**Table of work function, surface energy and density of states near the Fermi level for films with (110) faces**

For 10 films with (110) faces, the work function, surface energy and density of states near the Fermi level were calculated with PBEsol using VASP, and the results are given in the following table.

| crystal | crystal structure | film | work function (eV) | surface energy (J/m²) | DOS within 0.2 eV of the Fermi level (states/eV per atom) |
|---|---|---|---|---|---|
| MnAu4(110) | I4/m | 13.7 Å | 4.98 | 1.4 | 0.39 |
| TaMo(110) | CsCl type | 9.0 Å | 4.67 | 2.9 | 0.82 |
| GaFe3(110) | Fm-3m | 4.0 Å | 4.64 | 2.2 | 1.06 |
| AlFe2Co(110) | P4/mmm | 3.8 Å | 4.63 | 2.3 | 0.90 |
| ZrAlCu2(110) | Heusler | 8.7 Å | 4.38 | 1.9 | 0.49 |
| MgAu(110) | CsCl type | 20.8 Å | 4.17 | 1.0 | 0.30 |
| ScAlAg2(110) | Heusler | 4.6 Å | 3.98 | 1.3 | 0.62 |
| LiMgSn(110) | half-Heusler | 9.0 Å | 3.83 | 0.5 | 0.57 |
| CaLaCd2(110) | Heusler | 5.4 Å | 3.29 | 0.8 | 0.72 |
| NaBi(110) | P4/mmm | 4.8 Å | 2.92 | 0.3 | 0.33 |

The work function ranged from 2.92 eV for NaBi(110) to 4.98 eV for MnAu4(110). The table showed a tendency for the surface energy to be higher in crystals where the work function was larger. One exception was MnAu4(110), whose work function of 4.98 eV was larger than the 4.63 eV of AlFe2Co(110), while its surface energy, 1.4 J/m², was lower than that of AlFe2Co(110), 2.3 J/m².